### Crystals that contain antimony: volume per atom and formation energy

The table lists 16 crystals that contain antimony with their volume per atom and formation energy, calculated with rev-vdW-DF2 in CP2K. The column of mean atomic mass was obtained from the formula alone.

| crystal | structure | volume per atom (Å³) | formation energy (eV/atom) | mean atomic mass (u) |
|---|---|---|---|---|
| Al3In2Sb5 | Imm2 | 32.511 | -0.149 | 92 |
| NbSbAs2F2 | P-6m2 | 18.232 | -0.754 | 67 |
| GaIn2SbAs4 | I-4 | 29.868 | -0.007 | 90 |
| TaSbAs2F2 | P-6m2 | 18.127 | -0.727 | 82 |
| In2Sb2Te3Se3 | Cm | 29.918 | -0.242 | 109 |
| GeSb2Se4 | I-4m2 | 26.887 | -0.158 | 90 |
| ScGe2SbTe5 | Cm | 30.983 | -0.387 | 106 |
| AlIn2Sb3 | Cm | 34.317 | -0.101 | 104 |
| Al5InSb6 | P3m1 | 31.253 | -0.169 | 82 |
| GaGe2SbS5 | P3m1 | 21.074 | -0.455 | 55 |
| Ga3SbAs2 | Imm2 | 25.854 | -0.234 | 80 |
| Ge2Sb2Te5 | Cm | 32.614 | -0.089 | 114 |
| GaSbTe2Se | Imm2 | 28.417 | -0.151 | 105 |
| Sb2Te2Se | R-3m | 31.939 | -0.208 | 116 |
| GeSb2Te4 | I-4m2 | 32.962 | 0.001 | 118 |
| GaB3Sb4 | Amm2 | 21.359 | 0.430 | 74 |

Of all entries, the volume per atom is largest for AlIn2Sb3, at 34.317 Å³, and smallest for TaSbAs2F2, at 18.127 Å³. Crystals with a higher mean atomic mass mostly have a larger volume per atom as well. An exception is In2Sb2Te3Se3: its mean atomic mass is higher than that of Al3In2Sb5 (109 u against 92 u), yet its volume per atom is smaller (29.918 Å³ against 32.511 Å³). A further exception is found for GaSbTe2Se and Al5InSb6: GaSbTe2Se has the higher mean atomic mass (105 u against 82 u), yet its volume per atom is smaller than that of Al5InSb6 (28.417 Å³ against 31.253 Å³). Mean volume per atom: 23.020 Å³ for the 4 crystals that contain arsenic, 29.520 Å³ for all others.